Listed here are 13 crystals that contain arsenic together with their Young's modulus and mean nearest-neighbour distance, as calculated in SevenNet 0.13.0 at the SevenNet-l3i5 level.

```
crystal     structure  Young's modulus (GPa)  mean nearest-neighbour distance (Å)
Ni5GeAs        P4/mmm                  141.6                                2.403
Be2Si2As3P         Pm                   97.6                                2.267
Li2NbAsO6          R3                   88.7                                1.925
Al3Ga3As5P         Cm                   81.6                                2.448
VCuAsO6            Cc                   63.0                                1.743
Al5GaAs5P        P3m1                   59.1                                2.617
Si2As2O        Cmc2_1                   55.7                                1.974
MgSiAs2        Pna2_1                   52.7                                2.442
In5SbAs4           Cm                   49.8                                2.699
ZnSnAs2         I-42d                   48.0                                2.541
Ga4Bi3As         Amm2                   34.9                                2.644
BiSb5As6           Cm                   31.8                                2.684
MgHfAs2         I-42d                   29.2                                2.611
```

The Young's modulus and the mean nearest-neighbour distance tend to move in opposite directions across the table. Ni5GeAs does not follow this pattern: its mean nearest-neighbour distance is larger than that of VCuAsO6 (2.403 Å against 1.743 Å), yet its Young's modulus is higher (141.6 GPa against 63.0 GPa). The same departure is seen for In5SbAs4 relative to MgHfAs2, where In5SbAs4 has the larger mean nearest-neighbour distance (2.699 Å against 2.611 Å) and yet a Young's modulus that is higher (49.8 GPa versus 29.2 GPa). Of the crystals listed, Ni5GeAs has the highest Young's modulus (141.6 GPa) and MgHfAs2 the lowest (29.2 GPa). These calculations say nothing about whether every crystal listed can be made, and some of them exist only on paper.